# Mean nearest-neighbour distance, minimum optical phonon frequency and density of crystals of three elements

Each row gives one of 10 crystals of three elements, with the mean nearest-neighbour distance, minimum optical phonon frequency and density calculated with rSCAN in GPAW.

| crystal | mean nearest-neighbour distance (Å) | min. optical phonon at Γ (cm⁻¹) | density (g/cm³) |
|---|---|---|---|
| NaLiS (half-Heusler) | 2.6753 | 245.90 | 1.75 |
| LiZnP (half-Heusler) | 2.4698 | 233.61 | 3.70 |
| LiZnAs (half-Heusler) | 2.5580 | 179.46 | 4.74 |
| HfPdGe (half-Heusler) | 2.6395 | 170.11 | 10.49 |
| LiZnSb (half-Heusler) | 2.7477 | 149.26 | 5.05 |
| Al4AsP3 (I-42m) | 2.3800 | 136.97 | 2.72 |
| GaBP2 (R3m) | 2.0792 | 133.22 | 3.69 |
| GaAlP2 (P-4m2) | 2.3679 | 130.89 | 3.21 |
| ZnBeS2 (P3m1) | 2.1669 | 115.42 | 3.39 |
| CsLiSe (P4/nmm) | 2.9962 | 54.73 | 4.14 |

Of the crystals listed, NaLiS has the highest minimum optical phonon frequency, at 245.90 cm⁻¹, and CsLiSe the lowest, at 54.73 cm⁻¹. Sorting the table by mean nearest-neighbour distance leaves the minimum optical phonon frequency without a clear pattern. With one element replaced by the next in its group, the minimum optical phonon frequency drops each time: LiZnP 233.61 cm⁻¹, LiZnAs 179.46 cm⁻¹, LiZnSb 149.26 cm⁻¹.